The formation energy and mean nearest-neighbour distance of 13 crystals of space group P-62m were computed with rev-vdW-DF2 in CP2K. The table collects the results.

```
crystal  formation energy (eV/atom)  mean nearest-neighbour distance (Å)
TaAs                         0.1095                               2.5363
GaIn2                        0.0295                               3.0756
GaAg2                       -0.0420                               2.7626
TaC                         -0.2332                               2.1579
Li2Ga                       -0.2346                               2.7354
GaPt2                       -0.4250                               2.6547
LuAgSi                      -0.5353                               2.7321
ScAgSi                      -0.5366                               2.6739
GaPd2                       -0.5473                               2.6078
YAgSi                       -0.6192                               2.7820
NaSrSb                      -0.8683                               3.2586
NaSrAs                      -0.8913                               3.0816
TaN                         -1.4908                               2.0804
```

No clear relation between the mean nearest-neighbour distance and the formation energy is apparent in these data.